The following table gives the ionisation energy, band gap and electron affinity of 6 films that contain mercury, as calculated in Quantum ESPRESSO with PBE+D3(BJ). All calculations used structures that had been relaxed beforehand with PBEsol.

<table>
<tr><th>crystal</th><th>crystal structure</th><th>film</th><th>ionisation energy (eV)</th><th>band gap (eV)</th><th>electron affinity (eV)</th></tr>
<tr><td>HgTe(10-10)</td><td>wurtzite</td><td>16.0 Å</td><td>4.80</td><td>0.204</td><td>4.59</td></tr>
<tr><td>CdHg4Te4Se(11-20)</td><td>R3m</td><td>9.1 Å</td><td>4.97</td><td>0.725</td><td>4.25</td></tr>
<tr><td>ZnCdHgTe3(11-20)</td><td>P3m1</td><td>9.0 Å</td><td>5.07</td><td>1.200</td><td>3.87</td></tr>
<tr><td>Cd2HgSe2S(100)</td><td>Imm2</td><td>4.3 Å</td><td>5.57</td><td>1.509</td><td>4.06</td></tr>
<tr><td>Be2CdHgS4(11-20)</td><td>P3m1</td><td>9.3 Å</td><td>5.60</td><td>1.625</td><td>3.97</td></tr>
<tr><td>Cd2HgSeS2(11-20)</td><td>P3m1</td><td>4.2 Å</td><td>5.66</td><td>1.713</td><td>3.94</td></tr>
</table>

Sorted by ionisation energy, the crystals fall in exactly the same order as when sorted by band gap, with no exceptions. Splitting the table by whether the crystals contain sulfur gives 3 crystals with a mean band gap of 1.616 eV, and a mean of 0.710 eV for the rest. The band gap ranges from 0.204 eV for HgTe(10-10) to 1.713 eV for Cd2HgSeS2(11-20).